This data set lists the density of states near the Fermi level and work function of 13 films that contain zirconium. All values were calculated with r2SCAN in VASP. Geometry relaxation was done separately with PBE, and the resulting structures were used as they stood.

```
crystal         crystal structure                     film  DOS within 0.2 eV of the Fermi level (states/eV per atom)  work function (eV)
ZrIr3(111)             Cu3Au type                    4.6 Å                                                      0.649                 4.4
ZrHf5N6(100)                 C2/m                   14.5 Å                                                      0.375                 3.6
ZrTaW2Si4(010)                  –  10 Å, Ta at the surface                                                      0.796                 4.1
Zr2AlN(10-10)            P6_3/mmc                   14.1 Å                                                      0.587                 3.8
ZrAl3(100)                 I4/mmm                    4.0 Å                                                      0.954                 4.0
Zr3MoN4(11-20)              P-6m2                    6.2 Å                                                      0.512                 3.7
Zr2HfN3(001)               I4/mmm                   13.8 Å                                                      0.319                 2.0
ZrAl(11-20)               WC type                    7.7 Å                                                      0.719                 3.1
Zr2Ni(101)                 I4/mcm                   10.2 Å                                                      1.070                 3.5
ZrTa2C3(001)                 Immm                   14.5 Å                                                      0.288                 4.2
ZrSi2(001)                   Cmcm                    3.7 Å                                                      0.492                 4.2
Zr2SiGe(010)               P2_1/m                    7.7 Å                                                      0.454                 3.5
Zr4TiC5(100)                 C2/m                   14.2 Å                                                      0.338                 3.4
```

At 1.070 states/eV per atom, the density of states near the Fermi level of Zr2Ni(101) is the highest in the table, whereas that of ZrTa2C3(001), at 0.288 states/eV per atom, is the lowest. No consistent link between work function and density of states near the Fermi level is apparent in these data. Taking only the 3 crystals that contain aluminium, the mean density of states near the Fermi level comes to 0.753 states/eV per atom. The other crystals give a mean of 0.529 states/eV per atom.